**Maximum shift of a host atom and defect formation energy across lithium interstitials in crystals that contain lithium**

The table below lists the maximum shift of a host atom and defect formation energy of 9 lithium interstitials in crystals that contain lithium, all calculated with PBEsol in the unnamed code.

| crystal | crystal structure | defect | max. shift of a host atom (Å) | defect formation energy (eV) |
|---|---|---|---|---|
| LiGe2N3 | Cmc2_1 | Li interstitial, cell of 37 atoms | 0.78 | 1.924 |
| BaLiAgGeSe4 | I-4 | Li interstitial, cell of 33 atoms | 1.99 | -0.415 |
| Li6PBrO5 | F-43m | Li interstitial, cell of 53 atoms | 0.13 | 2.973 |
| LiAg3 | P6_3/mmc | Li interstitial, +3% biaxial strain in the (0001) plane, cell of 25 atoms | 0.98 | 1.423 |
| Li | fcc | Li interstitial, cell of 37 atoms | 1.18 | 0.730 |
| Li3AsO4 | Pmn2_1 | Li interstitial, cell of 33 atoms | 0.35 | 0.979 |
| Li2CrO4 | Cmcm | Li interstitial, cell of 29 atoms | 1.15 | -1.345 |
| LiF | rock salt | Li interstitial, cell of 55 atoms | 0.39 | 5.083 |
| Cs2LiGaF6 | P-3m1 | Li interstitial, cell of 31 atoms | 0.55 | 1.167 |

There is a rough inverse trend. A larger maximum shift of a host atom usually comes with a lower defect formation energy. Compare the Li interstitial in LiGe2N3 and the Li interstitial in Li3AsO4: the Li interstitial in LiGe2N3 has a maximum shift of a host atom of 0.78 Å and the Li interstitial in Li3AsO4 one of 0.35 Å, so the Li interstitial in LiGe2N3 has the larger maximum shift of a host atom. Its defect formation energy is higher, though: 1.924 eV for the Li interstitial in LiGe2N3, 0.979 eV for the Li interstitial in Li3AsO4. The maximum shift of a host atom runs from 0.13 Å for the Li interstitial in Li6PBrO5 up to 1.99 Å for the Li interstitial in BaLiAgGeSe4. The defects are neutral, and their energies refer to atoms exchanged with the pure elements.